Fermi velocity and lattice parameter a computed for crystals of space group P3m1 that contain carbon

The table lists the Fermi velocity and lattice parameter a of 11 crystals of space group P3m1 that contain carbon, calculated with r2SCAN in GPAW.

```
crystal  mean Fermi velocity (×10⁵ m/s)  a (Å)
ZrHfCN                            5.546  3.209
WSiC2                             4.857  3.104
Si2GeC                            4.756  3.459
AlWCN                             4.065  3.114
NbCrC                             3.893  3.006
HfTaC                             3.249  3.181
TaVC                              2.929  3.015
TiGeSnC                           2.819  3.405
TaAlCN                            2.662  3.236
TiWC                              2.309  2.999
ZrWC                              2.189  3.135
```

ZrHfCN has the highest Fermi velocity in the table, 5.546 ×10⁵ m/s, and ZrWC has the lowest Fermi velocity, 2.189 ×10⁵ m/s. The Fermi velocity does not follow the lattice parameter a in any clear way here. With a lattice parameter a of 3.006 Å for NbCrC and 2.999 Å for TiWC, the two are close, yet their Fermi velocities differ: 3.893 ×10⁵ m/s against 2.309 ×10⁵ m/s.